Values: density and transverse speed of sound of 15 crystals that contain cadmium, obtained from MACE-MPA-0 calculations run in MACE.

| crystal | density (g/cm³) | transverse speed of sound (km/s) |
|---|---|---|
| Zn6Cd6TeSe2S9 (P31m) | 4.6 | 2.073 |
| Cd7Se2S5 (R3m) | 4.8 | 1.695 |
| Mg2Zn5CdO8 (P1) | 5.0 | 2.676 |
| MgZn2CdO4 (Cm) | 5.1 | 2.441 |
| MgZn4Cd3O8 (P3m1) | 5.6 | 2.295 |
| Cd2GeSn2O8 (C2/m) | 5.9 | 2.463 |
| Cd4SeS3 (Pm-3m) | 6.0 | 2.242 |
| SrCdAg4O4 (C2) | 6.0 | 1.139 |
| ZnGa4CdO8 (F-43m) | 6.1 | 3.139 |
| Mg3CdCu8 (P-4m2) | 6.6 | 2.449 |
| CdHg2Se2S (Imm2) | 6.6 | 1.405 |
| MgCd3O4 (Pm-3m) | 6.9 | 2.735 |
| CdPb3S4 (Pm-3m) | 6.9 | 1.874 |
| CdPb4Te5 (C2/m) | 7.7 | 1.489 |
| CdIrO3 (Cmcm) | 10.0 | 1.999 |

No clear link between density and transverse speed of sound appears in these values. Cd2GeSn2O8 and SrCdAg4O4 almost match in density (5.9 g/cm³ against 6.0 g/cm³). Their transverse speeds of sound, 2.463 km/s and 1.139 km/s, do not.